Calculated maximum atomic spin moment, degree of spin polarisation near the Fermi level, density of states near the Fermi level and density of crystals that contain platinum

Here we report calculated maximum atomic spin moment, degree of spin polarisation near the Fermi level, density of states near the Fermi level and density for 8 crystals that contain platinum. All values come from PBE calculations run in VASP.

| crystal | max. spin moment of an atom (μB) | degree of spin polarisation (%) | DOS within 0.2 eV of the Fermi level (states/eV per atom) | density (g/cm³) |
|---|---|---|---|---|
| VCoPt2Si4 (Pm) | 0.9 | 34.2 | 0.555 | 8.9 |
| Al3CoPtRh (P4mm) | 0.7 | 22.9 | 0.400 | 9.1 |
| Co3PtTe4 (P2/m) | 0.7 | 4.9 | 0.855 | 9.7 |
| Fe5Ni3Pt2 (R-3m) | 2.9 | 77.8 | 1.361 | 11.0 |
| FeNi2Pt (Pmm2) | 3.1 | 58.2 | 0.842 | 12.2 |
| CoNiCuPt (Pmmm) | 1.9 | 69.5 | 1.265 | 12.5 |
| MnCoNi3Pt3 (Pmm2) | 3.6 | 55.0 | 1.088 | 13.8 |
| LuFePt (Imma) | 2.4 | 36.8 | 0.700 | 13.8 |

The mean maximum atomic spin moment is 2.9 μB among the 4 entries that contain nickel and 1.2 μB among those that do not. On the whole, the degree of spin polarisation near the Fermi level rises with the maximum atomic spin moment. MnCoNi3Pt3 and Fe5Ni3Pt2 run against this pattern. MnCoNi3Pt3 has the larger maximum atomic spin moment (3.6 μB vs. 2.9 μB), and still its degree of spin polarisation near the Fermi level, 55.0 %, is lower than the 77.8 % found for Fe5Ni3Pt2.